Table of distance to the site's neighbours and change in volume per atom for point defects in crystals that contain nitrogen

Calculated distance to the site's neighbours and change in volume per atom (method PET-OMat-S, code UPET) are tabulated for 15 point defects in crystals that contain nitrogen.

| crystal | crystal structure | defect | mean distance to neighbours (Å) | change in volume (%) |
|---|---|---|---|---|
| Y3Sc4N7 | C2/m | 7.14% O | 2.3859 | -0.40 |
| Hf2Ti2AlN3 | P6_3/mmc | 25% Zr | 2.2829 | 0.52 |
| ZrN | I4/mmm | 12.5% C, −0.75% biaxial strain in the (001) plane | 2.2772 | 0.47 |
| ScInN2 | R-3m | 25% Zr, +1.2% biaxial strain in the (0001) plane | 2.2634 | 1.23 |
| GaN | zinc blende | Te-doped, cell of 32 atoms | 2.2577 | 3.77 |
| Sc4Al3N7 | R-3m | 16.7% Zn | 2.2310 | 1.58 |
| Si2N2O | Cmc2_1 | 8.33% Bi | 2.2204 | 4.59 |
| Sc3Al2N5 | R-3m | 11.1% Hf | 2.1991 | 0.26 |
| TiMoN2 | P-6m2 | 12.5% Sn | 2.1126 | 2.01 |
| Ga2InN3 | P3m1 | 25% Mg | 2.0968 | 2.29 |
| B2PN | R3m | Se-doped, cell of 28 atoms | 1.9876 | 1.82 |
| SiGe5N8 | F-43m | Ga-doped, cell of 28 atoms | 1.9433 | 0.93 |
| Si3N4 | P31c | Fe-doped, cell of 28 atoms | 1.8443 | 0.84 |
| AlBN2 | P3m1 | 5.56% C, −1% biaxial strain in the (0001) plane | 1.7496 | 0.34 |
| Ge3N4 | I-43d | B-doped, cell of 28 atoms | 1.6123 | -3.82 |

In this set, knowing the change in volume per atom gives no useful indication of the distance to the site's neighbours. Y3Sc4N7 with 7.14% O has the largest distance to the site's neighbours in the table (2.3859 Å), and B-doped Ge3N4 has the smallest distance to the site's neighbours (1.6123 Å). Averaged over the 4 crystals that contain scandium, the distance to the site's neighbours is 2.2698 Å, against 2.0350 Å for the rest.